### Crystals that contain copper: density, formation energy and volume per atom

For 7 crystals that contain copper, the density, formation energy and volume per atom given below were obtained from RPBE calculations carried out in VASP. Unlike the other columns, the mean atomic mass is determined by the formula alone and was not calculated.

```
crystal           density (g/cm³)  mean atomic mass (u)  formation energy (eV/atom)  volume per atom (Å³)
AlNiCu2 (F-43m)              7.08                  53.2                      −0.260                 12.47
AlCu (P4/nmm)                5.30                  45.3                      −0.137                 14.17
CoCuSn2 (Pnnm)               8.07                  90.0                       0.003                 18.51
NiCuSn2 (Pnnm)               7.94                  89.9                      −0.112                 18.80
CuPdSn2 (Pnnm)               8.23                 101.8                      −0.255                 20.54
Cu2Te (I4_1/amd)             6.41                  84.9                       0.123                 22.00
Cu2Te (C2/c)                 5.40                  84.9                       0.052                 26.13
```

No crystal in the table exceeds the formation energy of Cu2Te (I4_1/amd) (0.123 eV/atom), and none falls below that of AlNiCu2 (−0.260 eV/atom). Volume per atom and formation energy are positively correlated in this set: crystals whose volume per atom is larger mostly have a higher formation energy. Compared with CoCuSn2, CuPdSn2 combines a larger volume per atom (20.54 Å³ versus 18.51 Å³) with a lower formation energy (−0.255 eV/atom versus 0.003 eV/atom), contrary to the tendency stated above.